Calculated mean nearest-neighbour distance and elastic constant C44 of crystals that contain indium

The table lists the mean nearest-neighbour distance and elastic constant C44 of 17 crystals that contain indium, calculated with PET-MAD-S 1.6 in UPET 0.3.1. Mean atomic masses are taken from the formulas, while all other values are calculated.

| crystal | mean atomic mass (u) | mean nearest-neighbour distance (Å) | C44 (GPa) |
|---|---|---|---|
| LiIn2Cd (F-43m) | 87.2 | 3.07 | 1.46 |
| InTlBi2 (P4/mmm) | 184.3 | 3.27 | 5.31 |
| InTlSb4 (P6/mmm) | 134.4 | 3.10 | 5.36 |
| YInPd (half-Heusler) | 103.4 | 2.88 | 10.86 |
| YGa2InN4 (P3m1) | 49.9 | 2.03 | 13.63 |
| InSn3 (Fm-3m) | 117.7 | 3.26 | 14.06 |
| Na2InBr2Cl (P3m1) | 59.3 | 2.97 | 14.88 |
| GaIn4Bi5 (R3m) | 157.4 | 2.87 | 15.55 |
| Na2InBC2 (P-6m2) | 32.6 | 2.23 | 26.03 |
| In2SbP (P4/mmm) | 95.6 | 2.91 | 26.61 |
| InAu3 (Fm-3m) | 176.4 | 2.89 | 29.23 |
| AlGa2In3P6 (P3m1) | 58.1 | 2.43 | 31.75 |
| In2AsP (I-42d) | 83.9 | 2.58 | 36.58 |
| Al3Ga2InP6 (P31m) | 43.4 | 2.38 | 36.92 |
| CaLiInF6 (P-31c) | 30.6 | 2.06 | 44.29 |
| Y2InN3 (I4/mmm) | 55.8 | 2.35 | 110.00 |
| Sc3AlInN5 (R3m) | 34.7 | 2.20 | 124.18 |

The elastic constant C44 generally runs against the mean nearest-neighbour distance: a larger mean nearest-neighbour distance mostly comes with a lower elastic constant C44. In2AsP has a larger mean nearest-neighbour distance than YGa2InN4 (2.58 Å against 2.03 Å), yet its elastic constant C44 is higher: 36.58 GPa against 13.63 GPa.